We calculated the change in volume per atom and substitution energy of 11 sulfur-doped crystals with PBEsol. The calculations were run in VASP. The results are in the table.

| crystal | crystal structure | defect | change in volume (%) | substitution energy (eV) |
|---|---|---|---|---|
| BeSe | zinc blende | S-doped, cell of 54 atoms | −0.6 | −0.5 |
| Sn3N4 | P31c | S-doped, cell of 28 atoms | 3.1 | −0.1 |
| In4SbP3 | P-43m | S-doped, cell of 32 atoms | 0.6 | −0.1 |
| AlGa3P2N2 | P3m1 | S-doped, cell of 32 atoms | 4.3 | −0.1 |
| HfTiCN | R3m | S-doped, cell of 28 atoms | 3.1 | 0.1 |
| Al2Ga2InAs5 | R3m | S-doped, cell of 30 atoms | 0.3 | 0.3 |
| Sc3AlN4 | Cmmm | S-doped, cell of 32 atoms | 3.3 | 1.8 |
| TaNb3N4 | P-6m2 | S-doped, cell of 32 atoms | 2.6 | 2.3 |
| SiC | P6_3mc | S-doped, cell of 32 atoms | 3.5 | 2.4 |
| Si5GeN8 | I-4 | S-doped, cell of 28 atoms | 4.7 | 4.5 |
| BC2N | Pmm2 | S-doped, cell of 32 atoms | 6.0 | 9.9 |

The substitution energy and the change in volume per atom tend to rise together. A crystal with a higher substitution energy usually has a larger change in volume per atom too. S-doped TaNb3N4 and S-doped AlGa3P2N2 go against this trend. The substitution energy of S-doped TaNb3N4 is higher (2.3 eV against −0.1 eV). But its change in volume per atom is smaller (2.6 % against 4.3 %). 3 crystals in the table contain carbon. Their mean substitution energy is 4.1 eV. The other crystals have a mean substitution energy of 1.0 eV. All defects here are neutral. The energies assume that atoms are exchanged with the pure elements.